## Ionisation energy, electron affinity, minimum direct gap and mean nearest-neighbour distance for a set of films that contain selenium

For this part of the work we calculated the ionisation energy, electron affinity, minimum direct gap and mean nearest-neighbour distance of 12 films that contain selenium, using PBEsol as implemented in the unnamed plane-wave code, and the results are collected in the table below.

| crystal | crystal structure | film | ionisation energy (eV) | electron affinity (eV) | minimum direct gap (eV) | mean nearest-neighbour distance (Å) |
|---|---|---|---|---|---|---|
| NaAuSe(11-20) | P6_3/mmc | 4.4 Å | 3.621 | 3.1 | 0.5 | 2.565 |
| Sn2PbSe3(001) | – | 9 Å, Sn at the surface | 4.330 | 4.1 | 0.3 | 2.911 |
| Ge3Sn3Te3SeS2(010) | Cm | 18.6 Å | 4.604 | 4.1 | 0.5 | 2.666 |
| Pb3TeSeS(11-20) | P3m1 | 8.7 Å | 4.760 | 3.7 | 1.1 | 2.822 |
| Bi2SeO2(100) | I4/mmm | 7.7 Å | 4.899 | 3.5 | 1.6 | 2.307 |
| Te11Se(001) | C2 | 5.9 Å | 5.364 | 4.9 | 0.9 | 2.927 |
| Zn2CdSe3(10-10) | P6_3mc | 7.1 Å | 5.574 | 4.1 | 1.5 | 2.426 |
| HfTiSe4(010) | Pc | 19.4 Å | 5.688 | 5.4 | 0.5 | 2.562 |
| ZnCdSeS(11-20) | R3m | 10.0 Å | 5.715 | 4.1 | 1.6 | 2.388 |
| ZnHgSeS(11-20) | P3m1 | 6.1 Å | 5.819 | 4.2 | 1.6 | 2.382 |
| Zn5Se2S3(100) | C2 | 4.3 Å | 6.128 | 4.0 | 2.2 | 2.238 |
| MgCdSeS(11-20) | P3m1 | 8.3 Å | 6.271 | 4.0 | 2.3 | 2.457 |

On the whole, crystals with a larger minimum direct gap also tend to have a higher ionisation energy, although the trend is not without exceptions. This tendency does not hold everywhere. Pb3TeSeS(11-20) has a larger minimum direct gap than HfTiSe4(010) (1.1 eV against 0.5 eV), yet its ionisation energy of 4.760 eV is lower than the 5.688 eV of HfTiSe4(010). A further exception appears in the comparison of Bi2SeO2(100) with Zn2CdSe3(10-10), where the larger minimum direct gap belongs to Bi2SeO2(100) (1.6 eV as opposed to 1.5 eV) even though the ionisation energy of Bi2SeO2(100), 4.899 eV, is lower than that of Zn2CdSe3(10-10), 5.574 eV.